# Results for crystals of space group P4/mmm: density, formation energy and volume per atom

Listed in the table are the density, formation energy and volume per atom of 10 crystals of space group P4/mmm, computed with r2SCAN using the unnamed code.

| crystal | density (g/cm³) | formation energy (eV/atom) | volume per atom (Å³) |
|---|---|---|---|
| NiCu3 | 9.30 | 0.029 | 11.14 |
| Li2TiMoO6 | 3.75 | −2.412 | 11.23 |
| ZrGeN2 | 6.60 | −0.557 | 12.07 |
| CsNaNb2O6 | 5.53 | −2.577 | 13.15 |
| Nb3Co2Cu | 8.98 | 0.073 | 14.17 |
| Lu2NiSiS6 | 5.74 | −0.832 | 18.21 |
| YInF6 | 3.44 | −3.574 | 19.17 |
| PtGeTeSe | 9.24 | −0.100 | 21.30 |
| NaSc2AgSe4 | 5.20 | −1.384 | 21.42 |
| Sr6GeSnO2 | 4.70 | −1.641 | 26.46 |

The density follows the formation energy fairly well here. In most pairs of crystals, the one with the higher formation energy also has the higher density. One exception is worth pointing out: Sr6GeSnO2 has a higher formation energy than CsNaNb2O6 (−1.641 eV/atom against −2.577 eV/atom), but its density is lower, 4.70 g/cm³ compared with 5.53 g/cm³.